This table gives calculated maximum shift of a host atom and defect formation energy for 9 point defects in crystals that contain nickel. The method is PET-OMat-S, and the program is UPET.

| crystal | crystal structure | defect | max. shift of a host atom (Å) | defect formation energy (eV) |
|---|---|---|---|---|
| CoNi3Si8 | Pmmm | Co-on-Ni antisite (site 1 of 2), cell of 24 atoms | 0.022 | -0.414 |
| NiCu5Sn2 | Pmm2 | Cu vacancy (site 2 of 3), cell of 31 atoms | 0.106 | 0.426 |
| Al3NiRu | I4mm | Ru-on-Ni antisite, cell of 25 atoms | 0.064 | -0.268 |
| Al4NiRhRu2 | R-3m | Al-on-Ru antisite, cell of 32 atoms | 0.162 | 1.626 |
| NiS2 | Pa-3 | Ni vacancy, cell of 23 atoms | 0.082 | 0.815 |
| FeNi | R-3m | Ni-on-Fe antisite, cell of 32 atoms | 0.010 | -0.200 |
| Fe3Co2Ni | Cmmm | Fe-on-Co antisite, cell of 24 atoms | 0.015 | 0.048 |
| Co3NiSi8 | I4/mmm | Co vacancy (site 2 of 2), cell of 23 atoms | 0.103 | 2.618 |
| TiAl3Ni2 | P-3m1 | Al-on-Ni antisite, cell of 24 atoms | 0.132 | 0.590 |

The maximum shift of a host atom ranges from 0.010 Å for the Ni-on-Fe antisite in FeNi to 0.162 Å for the Al-on-Ru antisite in Al4NiRhRu2. As a rule, though not without exceptions, a higher defect formation energy goes with a larger maximum shift of a host atom in this table.

The Ni vacancy in NiS2 and the Cu vacancy in NiCu5Sn2 go against the tendency. With 0.815 eV against 0.426 eV, the defect formation energy of the Ni vacancy in NiS2 is higher, while its maximum shift of a host atom, 0.082 Å, is smaller than that of the Cu vacancy in NiCu5Sn2, 0.106 Å. Another exception: the Ni-on-Fe antisite in FeNi has a higher defect formation energy than the Co-on-Ni antisite in CoNi3Si8 (-0.200 eV against -0.414 eV), yet its maximum shift of a host atom is smaller, 0.010 Å compared with 0.022 Å. All defects are taken as neutral. Their energies are given for atoms exchanged with the pure elements.